## The density of states near the Fermi level, formation energy, lattice parameter b and lattice parameter a of some crystals of space group Pm that contain silicon

This table covers 7 crystals of space group Pm that contain silicon. For each one it gives the density of states near the Fermi level, formation energy, lattice parameter b and lattice parameter a. We calculated these with LAK, using VASP.

<table>
<tr><th>crystal</th><th>DOS within 0.2 eV of the Fermi level (states/eV per atom)</th><th>formation energy (eV/atom)</th><th>b (Å)</th><th>a (Å)</th></tr>
<tr><td>ZrTi3Si4</td><td>0.3</td><td>−0.741</td><td>3.69</td><td>5.119</td></tr>
<tr><td>ZrNb3Si4</td><td>0.5</td><td>−0.636</td><td>3.78</td><td>5.154</td></tr>
<tr><td>ZrTiSiGe</td><td>0.3</td><td>−0.687</td><td>3.79</td><td>5.273</td></tr>
<tr><td>TiTaSiGe</td><td>0.5</td><td>−0.392</td><td>3.78</td><td>5.093</td></tr>
<tr><td>PdPtIr2Si4</td><td>0.2</td><td>−0.640</td><td>3.53</td><td>5.511</td></tr>
<tr><td>ZrTa3Si4</td><td>0.4</td><td>−0.494</td><td>3.82</td><td>5.078</td></tr>
<tr><td>TiPt3Si4</td><td>0.5</td><td>−0.546</td><td>3.57</td><td>5.583</td></tr>
</table>

The lattice parameter b and the lattice parameter a tend to move in opposite directions. A crystal with a larger lattice parameter b usually has a smaller lattice parameter a. ZrTiSiGe and ZrTi3Si4 go against this trend. The lattice parameter b of ZrTiSiGe is larger (3.79 Å against 3.69 Å). But its lattice parameter a is larger (5.273 Å against 5.119 Å). TiPt3Si4 has the largest lattice parameter a in the table, at 5.583 Å. ZrTa3Si4 has the smallest lattice parameter a, at 5.078 Å.

Some of these crystals exist only on paper. The calculations do not show whether all of them can be made.